Calculated bulk modulus and minimum direct gap of crystals of space group P2_1/c

The table below gives the bulk modulus and minimum direct gap of 9 crystals of space group P2_1/c, as calculated with PBE in VASP 6.6.1. It should be understood that the mean atomic mass follows from the formula and is not a calculated result.

| crystal | mean atomic mass (u) | bulk modulus (GPa) | minimum direct gap (eV) |
|---|---|---|---|
| Mg3N2O8 | 17.6 | 70 | 5.14 |
| HfO2 | 70.2 | 204 | 4.07 |
| GeS2O6 | 25.9 | 43 | 3.04 |
| HfGeO4 | 52.5 | 204 | 2.39 |
| ZrGeO4 | 38.0 | 195 | 2.39 |
| Y2ZrCdO6 | 47.7 | 99 | 2.03 |
| CaMgTe4 | 95.8 | 33 | 1.52 |
| SrMgTe4 | 103.7 | 31 | 1.45 |
| BaMgTe4 | 112.0 | 28 | 1.14 |

The series CaMgTe4 33 GPa, SrMgTe4 31 GPa, BaMgTe4 28 GPa differs in one element only, taken successively down a group, and the bulk modulus diminishes with each step. A tendency is apparent: the minimum direct gap is mostly larger in those crystals where the bulk modulus is higher. An exception is found in HfGeO4 and Mg3N2O8. The bulk modulus of HfGeO4 is higher (204 GPa against 70 GPa), but its minimum direct gap, at 2.39 eV, is smaller than that of Mg3N2O8, at 5.14 eV. Averaged over the 4 crystals that contain magnesium, the bulk modulus amounts to 40 GPa. For the others, the average is 149 GPa.